**Computed band gap and density for crystals of space group P-3m1 that contain oxygen**

Below are band gap and density for 8 crystals of space group P-3m1 that contain oxygen. All numbers come from our own PBE calculations in VASP.

| crystal | band gap (eV) | density (g/cm³) |
|---|---|---|
| NaTi2O3 | 0.0 | 4.38 |
| Te2SeO9 | 0.0 | 4.86 |
| AlGa3Au4O8 | 0.0 | 9.75 |
| MgZn2O3 | 1.7 | 5.62 |
| Ba3V2CdO9 | 1.4 | 6.14 |
| CsScW2O8 | 4.0 | 4.40 |
| FeNi2O3 | 0.0 | 6.32 |
| W2MoO9 | 0.3 | 5.99 |

For the density, AlGa3Au4O8 leads the table with 9.75 g/cm³, and NaTi2O3 comes last with 4.38 g/cm³. Comparing the band gap with the density across the table reveals no clear pattern. PBE usually overestimates volumes slightly compared with measurement. The densities are therefore slightly too low.